Substitution energy and distance to the site's neighbours computed for point defects in crystals that contain phosphorus

The table below lists the substitution energy and distance to the site's neighbours of 14 point defects in crystals that contain phosphorus, calculated with r2SCAN in the unnamed plane-wave code.

```
crystal      crystal structure                      defect  substitution energy (eV)  mean distance to neighbours (Å)
BaZn2P2                 I4/mmm  As-doped, cell of 25 atoms                      0.03                            2.548
SrPdP                 P6_3/mmc  As-doped, cell of 24 atoms                      0.12                            2.482
Ca3As2P                  P-62m  Sc-doped, cell of 36 atoms                      0.12                            2.819
Ti5Ni4P4                  I4/m  Pt-doped, cell of 26 atoms                      0.27                            2.626
Pd5SnP                  P4/mmm  Sb-doped, cell of 28 atoms                      0.60                            2.856
ZnCdSi2P4                  I-4  Hg-doped, cell of 40 atoms                      0.62                            2.542
HgP4                    P2_1/c   S-doped, cell of 30 atoms                      0.74                            2.198
Ti2SbP                P6_3/mmc  Sn-doped, cell of 32 atoms                      0.84                            2.841
BaCuSi2P3               P2_1/m  La-doped, cell of 42 atoms                      0.92                            3.301
Ga4Sb2AsP                   Pm  Si-doped, cell of 32 atoms                      1.23                            2.403
Al4Ga4As5P3                 Pm  Sn-doped, cell of 32 atoms                      1.71                            2.597
MgPt5P                  P4/mmm  Pb-doped, cell of 28 atoms                      2.30                            2.873
RuP3                       P-1  Te-doped, cell of 48 atoms                      3.08                            2.460
MoP                    WC type  Sb-doped, cell of 36 atoms                      5.54                            2.618
```

At one end of the substitution energy range stands Sb-doped MoP with 5.54 eV. At the other end stands As-doped BaZn2P2 with 0.03 eV. No clear trend connects the substitution energy with the distance to the site's neighbours for these crystals.

The defects are neutral, and their energies refer to atoms exchanged with the pure elements.